### Computed maximum atomic spin moment and formation energy for crystals that contain gallium

The table covers 10 crystals that contain gallium. Their maximum atomic spin moment and formation energy were obtained from calculations with PBE+U in VASP. The column for mean atomic mass is derived from the formula alone.

```
crystal               mean atomic mass (u)  max. spin moment of an atom (μB)  formation energy (eV/atom)
Eu2Mn6Ga3Co8 (R-3m)                  69.17                              6.69                        0.06
Gd3GaO6 (Cmc2_1)                     63.75                              6.84                       -3.50
GaInCo3O6 (Cm)                       41.58                              2.67                       -1.68
Eu3Ga2As4 (C2/c)                     99.45                              6.74                       -0.87
V2GaInO8 (P-3m1)                     34.53                              0.00                       -2.16
Eu2Ga5Cu3 (P-4m2)                    84.32                              6.72                       -0.34
Ba2CrGaO5 (Imma)                     52.93                              2.94                       -2.66
Gd4Ga16Co3 (P4/mmm)                  83.54                              6.92                       -0.49
Mn2GaFeO5 (P6_3/mmc)                 35.05                              4.54                       -1.92
Gd5Ga3B (P6_3/mcm)                  111.80                              7.02                       -0.35
```

Where the mean atomic mass is higher, the maximum atomic spin moment is usually larger too. Eu3Ga2As4 has a higher mean atomic mass than Gd4Ga16Co3, 99.45 u against 83.54 u, but a smaller maximum atomic spin moment, 6.74 μB against 6.92 μB. This runs against the trend. Likewise, Eu2Ga5Cu3 has a higher mean atomic mass than Gd3GaO6 (84.32 u vs. 63.75 u) but the smaller maximum atomic spin moment of the two (6.72 μB vs. 6.84 μB). With almost equal mean atomic masses, 34.53 u and 35.05 u, V2GaInO8 and Mn2GaFeO5 still differ clearly in maximum atomic spin moment: 0.00 μB against 4.54 μB. The mean maximum atomic spin moment is 3.40 μB for the 5 crystals that contain oxygen and 6.82 μB for all others.